Crystals of space group F-43m, volume per atom and density

Calculated volume per atom and density for 14 crystals of space group F-43m (PBE, the unnamed code). The mean atomic mass needs no calculation beyond the formula.

```
crystal    volume per atom (Å³)  mean atomic mass (u)  density (g/cm³)
MgSi4N                    14.61                    25              2.9
Hf2TiTe5                  54.11                   130              4.0
SrBe4Cd                   15.36                    39              4.3
WTe5                      50.49                   137              4.5
Ga2P                      20.61                    57              4.6
Cs2Au                     54.85                   154              4.7
La4ZrO                    37.69                   110              4.9
Al4Pt                     18.88                    61              5.3
NaSrYWO6                  14.26                    48              5.6
Fe4Si                     14.11                    50              5.9
KBaCeBiO6                 16.30                    62              6.3
Hg2H                      32.11                   134              6.9
Hf2H                      22.45                   119              8.8
CsMo4Pb                   20.69                   121              9.7
```

- Most crystals with a larger volume per atom have a higher mean atomic mass too, but the trend is not strict.
- Compare MgSi4N with Fe4Si: MgSi4N has the larger volume per atom (14.61 Å³ against 14.11 Å³) but the lower mean atomic mass (25 u against 50 u).
- Ga2P and KBaCeBiO6 likewise break the pattern. Although the volume per atom of Ga2P is larger (20.61 Å³ against 16.30 Å³), its mean atomic mass is lower (57 u against 62 u).
- For Ga2P and CsMo4Pb the volume per atom is almost equal (20.61 Å³, 20.69 Å³), while the mean atomic mass is 57 u for the first and 121 u for the second.